## Calculated band gaps of crystals that contain tellurium

The table lists the band gaps of 8 crystals that contain tellurium, calculated with PBE+D3(BJ) in GPAW. All structures had been relaxed with r2SCAN+D3(BJ) prior to the calculations reported here. The mean atomic mass is given by the composition alone and requires no calculation of the crystal.

| crystal | mean atomic mass (u) | band gap (eV) |
|---|---|---|
| CuTe2I (P2_1/c) | 111 | 0.692 |
| Bi2Te2Se (R3m) | 150 | 0.609 |
| Ga3In3TeSe5 (Cm) | 90 | 0.568 |
| Bi2Sb4Te8Se (Cm) | 134 | 0.324 |
| Sb4Te3Se3 (Pm) | 111 | 0.320 |
| BiSb5Te9 (Cm) | 131 | 0.212 |
| BiSbTe2Se (P2/m) | 133 | 0.166 |
| SnTe2 (P6_3mc) | 125 | 0.000 |

No consistent trend connects the band gap with the mean atomic mass in this table. A mean band gap of 0.256 eV applies to the 4 crystals that contain antimony, while the rest average 0.467 eV. Of all entries, the largest band gap belongs to CuTe2I (0.692 eV) and the smallest band gap to SnTe2 (0.000 eV).